## Results for sheets that contain selenium: band gap and effective electron mass

Every value in the table below is a calculated one: GPAW 26.7.0 was used with r2SCAN to obtain the band gap and effective electron mass of 6 sheets that contain selenium. The structures themselves come from an earlier relaxation with rev-vdW-DF2, not from the method used for the properties.

| crystal | form | band gap (eV) | electron mass (mₑ) |
|---|---|---|---|
| Pb4Te2SeS | single layer | 0.6 | 0.7 |
| ScGe2SbSe5 | single layer | 0.9 | 0.3 |
| Pb2TeSe | single layer | 1.1 | 0.2 |
| Sn4SeS3 | single layer | 1.2 | 0.2 |
| Ge2SeS | 4 layers | 1.3 | 1.8 |
| W2TeSe3 | single layer | 1.6 | 0.5 |

The band gap is largest for W2TeSe3 (1.6 eV) and smallest for Pb4Te2SeS (0.6 eV). In this table the band gap and the effective electron mass show no clear relation to each other.